**Computed change in volume per atom, density of states near the Fermi level and substitution energy of rubidium-doped crystals**

Each row is one of 6 rubidium-doped crystals. The columns hold the change in volume per atom, density of states near the Fermi level and substitution energy. We calculated them in the unnamed code with PBEsol.

```
crystal      crystal structure                      defect  change in volume (%)  DOS within 0.4 eV of the Fermi level (states/eV per atom)  substitution energy (eV)
CsAgF3                  I4/mcm  Rb-doped, cell of 30 atoms                  -1.0                                                      0.246                     0.093
BaRuO3        cubic perovskite  Rb-doped, cell of 35 atoms                  -0.7                                                      0.662                     3.117
BaPtSi3                   I4mm  Rb-doped, cell of 25 atoms                  -0.2                                                      0.323                     2.322
Ba2SrSi6                   P-1  Rb-doped, cell of 36 atoms                   0.6                                                      0.324                     1.732
K2Ag8Te3Se3               Pmm2  Rb-doped, cell of 32 atoms                   0.8                                                      0.345                    -0.028
K2AuBr4                 P4/mmm  Rb-doped, cell of 28 atoms                   1.2                                                      0.295                    -0.044
```

In most cases a larger change in volume per atom goes with a lower substitution energy. Take Rb-doped BaPtSi3 and Rb-doped CsAgF3. The change in volume per atom of Rb-doped BaPtSi3 is larger, -0.2 % against -1.0 %. But its substitution energy is higher, 2.322 eV against 0.093 eV. Of all crystals here, Rb-doped BaRuO3 has the highest substitution energy: 3.117 eV. Rb-doped K2AuBr4 has the lowest substitution energy: -0.044 eV. A note on the defects: they carry no charge, and their energies assume atoms are exchanged with the pure elements.